Table: maximum shift of a host atom and defect formation energy of point defects in crystals that contain aluminium

The 14 point defects in crystals that contain aluminium in the following table were each treated with LDA in the unnamed code, and the table shows the calculated maximum shift of a host atom and defect formation energy.

| crystal | crystal structure | defect | max. shift of a host atom (Å) | defect formation energy (eV) |
|---|---|---|---|---|
| Y2ScAlN4 | R-3m | Al-on-Sc antisite, cell of 32 atoms | 0.044 | 2.56 |
| MgSc4Al2Cd | R-3m | Sc-on-Al antisite, cell of 32 atoms | 0.134 | 2.02 |
| Al3GaO6 | R3 | O vacancy (site 1 of 2), cell of 39 atoms | 0.500 | 6.11 |
| AlGaO3 | R3c | Ga-on-Al antisite, cell of 40 atoms | 0.060 | 3.18 |
| TiTaAl2 | C2/m | Al vacancy (next to 4 Al, 5 Ta and 3 Ti), cell of 35 atoms | 0.060 | 2.95 |
| Ti5Al2C3 | R-3m | Al-on-Ti antisite (site 3 of 3), cell of 40 atoms | 0.030 | 1.78 |
| Al4C3 | R-3m | C interstitial, cell of 29 atoms | 0.672 | 3.56 |
| GaAlAs2 | P-4m2 | As vacancy, cell of 63 atoms | 0.323 | 3.58 |
| Sc3AlN4 | Cmmm | Al vacancy, cell of 31 atoms | 0.196 | 7.98 |
| MgAl2O4 | spinel | Al vacancy, cell of 27 atoms | 0.221 | 12.98 |
| YAl3O6 | R3 | O vacancy (4-fold site), cell of 39 atoms | 0.146 | 7.07 |
| AlGaCu2Se4 | I-4 | Se interstitial, cell of 41 atoms | 1.298 | 2.18 |
| ScAlN2 | P3m1 | Sc interstitial, cell of 37 atoms | 0.646 | 4.93 |
| Al2Ga3BSb5As | Cm | H interstitial, cell of 25 atoms | 0.553 | 0.12 |

The maximum shift of a host atom and the defect formation energy do not appear to be related in any clear way for these crystals. Of the crystals in the table, the Se interstitial in AlGaCu2Se4 has the largest maximum shift of a host atom (1.298 Å) and the Al-on-Ti antisite in Ti5Al2C3 the smallest maximum shift of a host atom (0.030 Å).

The defects considered here carry no charge. Their energies are given for atoms exchanged with the pure elements.